## Table of change in volume per atom, density of states near the Fermi level and distance to the site's neighbours for arsenic-doped crystals

The table lists the change in volume per atom, density of states near the Fermi level and distance to the site's neighbours of 7 arsenic-doped crystals, calculated with r2SCAN in the unnamed code.

```
crystal    crystal structure                                                             defect  change in volume (%)  DOS within 0.4 eV of the Fermi level (states/eV per atom)  mean distance to neighbours (Å)
MgCu2O3                 Pmmn                                         As-doped, cell of 48 atoms                   3.6                                                      0.350                           2.3222
Sr2Cu6P5              I4/mmm                                         As-doped, cell of 26 atoms                   1.3                                                      0.203                           2.5083
Co                       hcp                                         As-doped, cell of 36 atoms                   1.2                                                      0.822                           2.5167
TiPt3Si4                  Pm                                         As-doped, cell of 32 atoms                   0.9                                                      0.454                           2.6864
TiSi2                   Fddd                                         As-doped, cell of 36 atoms                   0.5                                                      0.328                           2.6972
Ta2Si                   Ibam  As-doped, −1% biaxial strain in the (100) plane, cell of 24 atoms                   0.2                                                      0.532                           2.6201
Y2Al3SiSn                 Cm                                         As-doped, cell of 28 atoms                  -1.8                                                      0.270                           2.8872
```

There is a general trend in the table. When the distance to the site's neighbours is larger, the change in volume per atom is in most cases smaller. The trend does not hold for As-doped TiPt3Si4 and As-doped Ta2Si. Although As-doped TiPt3Si4 has the larger distance to the site's neighbours, 2.6864 Å compared with 2.6201 Å, its change in volume per atom of 0.9 % is larger than that of As-doped Ta2Si, 0.2 %.